**Table of band gap, lattice parameter b and lattice parameter a for crystals of space group Ima2 that contain sulfur**

The table lists band gap, lattice parameter b and lattice parameter a for 6 crystals of space group Ima2 that contain sulfur. All values were calculated at the PBE level with VASP.

| crystal | band gap (eV) | b (Å) | a (Å) |
|---|---|---|---|
| Sn2TeS3 | 0.0 | 10.7814 | 7.9117 |
| Cd2SeS | 0.7 | 8.5822 | 8.5767 |
| Sn2SeS3 | 0.8 | 10.6560 | 7.6177 |
| CdZnS2 | 1.3 | 8.0723 | 8.0427 |
| Zn2SeS | 1.4 | 7.9084 | 7.9053 |
| Mg2SeS | 2.7 | 8.2622 | 8.2569 |

The largest lattice parameter a in the table is that of Cd2SeS (8.5767 Å), the smallest that of Sn2SeS3 (7.6177 Å). No clear dependence of lattice parameter a on lattice parameter b is apparent in these data.